**Density of states near the Fermi level and Fermi velocity across crystals of three elements**

This table covers 10 crystals of three elements. It shows density of states near the Fermi level and Fermi velocity. These were computed with PBE, using FLEUR. These calculations start from structures relaxed with PBEsol. Mean atomic mass comes from the formula alone. No calculation is needed.

```
crystal  structure  DOS within 0.2 eV of the Fermi level (states/eV per atom)  mean atomic mass (u)  mean Fermi velocity (×10⁵ m/s)
TbZn2Ge    Heusler                                                       2.43                 90.58                           1.388
CuAuO2       P-3m1                                                       0.93                 73.13                           2.147
SrSiSb2       P3m1                                                       0.89                 89.81                           2.614
BaInPt       P-6m2                                                       0.75                149.08                           4.389
NbMnP2       P-3m1                                                       0.55                 52.45                           3.270
TiMoN2        R-3m                                                       0.53                 42.96                           5.481
TaCrN2        I4mm                                                       0.51                 65.24                           3.583
CuPbBi2     P4/mmm                                                       0.47                172.18                           9.382
LiAlAg2    Heusler                                                       0.27                 62.42                          12.224
AgAu2Sn      F-43m                                                       0.27                155.13                           9.394
```

The highest Fermi velocity in the table belongs to LiAlAg2. The lowest belongs to TbZn2Ge. As a rule, a higher Fermi velocity comes with a lower density of states near the Fermi level. The rule is not strict. BaInPt and NbMnP2 are one exception. The Fermi velocity of BaInPt is higher (4.389 ×10⁵ m/s against 3.270 ×10⁵ m/s). But its density of states near the Fermi level is higher (0.75 states/eV per atom against 0.55 states/eV per atom).